### Mean nearest-neighbour distance and band gap of sheets that contain oxygen

The table below lists the mean nearest-neighbour distance and band gap of 7 sheets that contain oxygen, calculated with PBE in VASP.

```
crystal    mean nearest-neighbour distance (Å)  band gap (eV)
BaSnO2                                   2.379           0.00
Ba3SnO4                                  2.379           0.76
SrSnO2                                   2.347           0.28
As4Se3S2O                                2.317           1.01
SnPb3O4                                  2.214           2.36
CaSnO2                                   2.166           1.86
ZrHfSeSO4                                2.015           0.81
```

In this set, a larger mean nearest-neighbour distance generally comes with a smaller band gap, although the relation is not strict. SnPb3O4 goes against the trend when set beside ZrHfSeSO4. Its mean nearest-neighbour distance is larger, 2.214 Å against 2.015 Å, while its band gap is larger, 2.36 eV against 0.81 eV.